The elastic constant C13, formation energy and longitudinal speed of sound of 20 crystals of space group I4/mmm have been calculated with PBEsol, using the unnamed plane-wave code. The results are collected in the following table.

```
crystal       C13 (GPa)  formation energy (eV/atom)  longitudinal speed of sound (km/s)
Pb3Te2S               9                       -0.39                               3.211
TaNb6               146                        0.00                               4.787
TaAl2Ru             157                       -0.18                               5.232
V7Ru                160                       -0.18                               6.392
Al3Ru4Mo            165                       -0.54                               6.727
V4W3                185                       -0.06                               4.928
BaCu2S2              53                       -1.01                               4.563
AlPd8               180                       -0.31                               4.946
Ba8Sb4H2O            18                       -1.23                               3.464
ThGeTe               64                       -1.03                               4.040
NiCu2Ru             189                        0.29                               5.473
InNiSn               50                       -0.15                               4.099
NbAl5Ir2            103                       -0.64                               5.957
Pd3Mo               191                       -0.09                               5.683
Pb3SeS2              14                       -0.55                               3.539
Ta8W                165                       -0.02                               4.326
Ti3Cu2              117                       -0.09                               5.825
TiW2                167                       -0.06                               4.622
SnPb4Se5             11                       -0.52                               3.432
Ba2Fe2Se2OF2         46                       -1.99                               4.356
```

Where the longitudinal speed of sound is higher, the elastic constant C13 is mostly higher too. An exception is found in NbAl5Ir2 and TiW2: the longitudinal speed of sound of NbAl5Ir2 is higher (5.957 km/s against 4.622 km/s), yet its elastic constant C13 is lower (103 GPa against 167 GPa). The elastic constant C13 ranges from 9 GPa for Pb3Te2S to 191 GPa for Pd3Mo. A mean elastic constant C13 of 11 GPa is found for the 3 crystals that contain lead, compared with 127 GPa for the rest.